**Crystals that contain germanium and their calculated band gaps**

We consider 10 crystals that contain germanium. Their band gaps, given in the table, are results of revPBE calculations carried out in ABINIT. The structures on which these results rest had been relaxed with PBE beforehand. It should be kept in mind that the mean atomic mass follows from the formula alone and is not a computed result.

```
crystal,structure,mean atomic mass (u),band gap (eV)
Mg2SiGeN4,Pc,26,3.39
Mg2TiGeO6,R3,27,3.26
HfTi2GeO8,Cm,40,2.47
SiGe,zinc blende,50,0.64
SiGe,wurtzite,50,0.40
SiGe,NiAs type,50,0.00
SiGe2Pb,R3m,95,0.00
GeSn,Imm2,96,0.00
GePb,zinc blende,140,0.00
PdGe,Pnma,90,0.00
```

The band gap and the mean atomic mass tend to move in opposite directions: where the band gap is larger, the mean atomic mass is mostly lower.